The table lists lattice parameter a, band gap and elastic constant C12 for 8 crystals of the ReO3 type, calculated with r2SCAN in the unnamed plane-wave code.

```
crystal   a (Å)  band gap (eV)  C12 (GPa)
OsO3     3.7293            0.0      74.27
Cu3N     3.7868            0.2      59.87
TcO3     3.7330            0.0      55.52
ReO3     3.7465            0.0      54.69
MoO3     3.7897            0.2      51.94
WO3      3.7964            0.9      50.23
Ag3P     4.7733            1.4      11.11
Na3P     5.4853            0.6       0.74
```

The highest elastic constant C12 belongs to OsO3, at 74.27 GPa. The lowest belongs to Na3P, at 0.74 GPa. As a tendency, lattice parameter a is smaller in crystals whose elastic constant C12 is higher. The tendency does not hold for Cu3N and TcO3. Although the elastic constant C12 of Cu3N (59.87 GPa) is higher than that of TcO3 (55.52 GPa), its lattice parameter a (3.7868 Å) is larger than that of TcO3 (3.7330 Å). Crystals that contain oxygen (5 of them) average 57.33 GPa in elastic constant C12. The remaining crystals average 23.91 GPa.